For 10 crystals of space group R-3m, the formation energy and density were computed with PBE using Quantum ESPRESSO, and the results are collected in the following table. The mean atomic mass listed for each crystal is fixed by its formula rather than computed.

```
crystal  mean atomic mass (u)  formation energy (eV/atom)  density (g/cm³)
AuPd                   151.69                       -0.06            15.17
AgIr                   150.05                        0.37            15.73
Cu3Pt2                 116.16                       -0.05            14.15
Hf3RuN4                 86.57                       -1.20            12.86
ZnSn3S4                 68.72                       -0.40             5.01
Zr3NbC4                 51.83                       -0.86             6.86
CsNaF2                  48.47                       -2.57             4.00
Zr3HfO8                 48.35                       -3.38             7.22
NaYS2                   44.00                       -1.88             3.18
Sc4AlN5                 27.68                       -1.74             4.22
```

- The mean atomic masses roughly follow the densities, with the higher mean atomic masses found mostly among the crystals of higher density.
- This does not hold for Zr3HfO8 compared with ZnSn3S4. With a higher density, 7.22 g/cm³ versus 5.01 g/cm³, Zr3HfO8 nonetheless has a lower mean atomic mass, 48.35 u versus 68.72 u.
- The volume per atom is 22.8 Å³ for ZnSn3S4 and 11.1 Å³ for Zr3HfO8. This difference accounts for the lower density of ZnSn3S4, even though its atoms are heavier.